For 9 crystals that contain platinum we calculated the formation energies with PBEsol, using GPAW, and collected the results in the table below. No calculation went into the mean atomic mass. It is derived from the formula of each crystal.

| crystal | structure | mean atomic mass (u) | formation energy (eV/atom) |
|---|---|---|---|
| Co6NiPt | Pmm2 | 75.9 | -0.003 |
| Zn3PtTeSe3 | P4/mmm | 94.5 | -0.286 |
| CdPt7 | Fm-3m | 184.7 | -0.126 |
| Pt8Si7Ge | Cm | 114.4 | -0.687 |
| PdPtGe2 | P4mm | 111.7 | -0.452 |
| Zn2Al2Pd5Pt7 | I-42m | 130.1 | -0.491 |
| AgAu2Pt | P2/m | 174.2 | 0.005 |
| Pd2PtIrGe4 | Pm | 111.3 | -0.494 |
| Pd5Pt3 | Cmm2 | 139.7 | -0.017 |

The formation energy ranges from -0.687 eV/atom for Pt8Si7Ge to 0.005 eV/atom for AgAu2Pt. In this table the mean atomic mass and the formation energy show no clear relation. Of the crystals in the table, 3 contain germanium. Their formation energy averages -0.544 eV/atom, while the other crystals average -0.153 eV/atom.

Not every crystal here is known to be makeable. These calculations cannot show that, and some of the entries exist only on paper.